**Table: elastic constant C44 and formation energy of crystals that contain gallium**

I've put the elastic constant C44 and formation energy of 11 crystals that contain gallium into the table below. The figures come from PET-OMAD-S calculations run in UPET. I worked out the mean atomic mass from each formula, so it isn't a product of the calculations.

| crystal | structure | C44 (GPa) | formation energy (eV/atom) | mean atomic mass (u) |
|---|---|---|---|---|
| Y4AlGaN6 | P-3m1 | 73.43 | -1.3849 | 44.7 |
| Ga2In5N7 | R3m | 47.51 | -0.1216 | 58.0 |
| GaCuSiSe4 | I-4 | 39.15 | -0.4415 | 68.2 |
| Ga2In3As3P2 | R3m | 26.35 | -0.2344 | 77.1 |
| GaMoAs | I4mm | 122.37 | -0.2526 | 80.2 |
| Sc3GaPb | Pm-3m | 24.96 | -0.2263 | 82.4 |
| Ga2SbAs | P3m1 | 24.84 | -0.1856 | 84.0 |
| GaCd3N | Pm-3m | 11.18 | 0.4508 | 84.2 |
| MgGa3Pt | I4mm | 33.35 | -0.4396 | 85.7 |
| GaSb | wurtzite | 22.66 | -0.1215 | 95.7 |
| Ga2In4Sb5N | P3m1 | 17.39 | 0.0727 | 101.8 |

In most cases a higher elastic constant C44 goes with a lower formation energy, although there are exceptions. Ga2In5N7 goes against this: its elastic constant C44 is higher than that of Ga2In3As3P2 (47.51 GPa against 26.35 GPa), yet its formation energy is higher (-0.1216 eV/atom against -0.2344 eV/atom). GaMoAs has the highest elastic constant C44 in the table, at 122.37 GPa, and GaCd3N the lowest, at 11.18 GPa.